For 6 films with (110) faces, I calculated the band gap and electron affinity with PBEsol+D3 in GPAW. The results are in the table below. The calculations used crystal structures that had previously been relaxed with PBE.

```
crystal,crystal structure,film,band gap (eV),electron affinity (eV)
InCuSe2(110),I-42d,8.3 Å,0.57,4.49
CuInS2(110),I-42d,3.9 Å,1.36,4.13
GeSnO4(110),I4_1md,9.4 Å,1.45,6.52
Li2O(110),antifluorite,13.1 Å,3.48,1.39
LiBO2(110),I-42d,4.5 Å,5.34,0.64
SiO2(110),C222_1,4.4 Å,5.79,2.31
```

The largest band gap belongs to SiO2(110) (5.79 eV), and the smallest band gap to InCuSe2(110) (0.57 eV). The band gap and the electron affinity tend to move in opposite directions: crystals with a larger band gap mostly show a smaller electron affinity. This does not hold for GeSnO4(110) and InCuSe2(110). The band gap of GeSnO4(110) is larger, at 1.45 eV against 0.57 eV, but its electron affinity is larger, at 6.52 eV against 4.49 eV.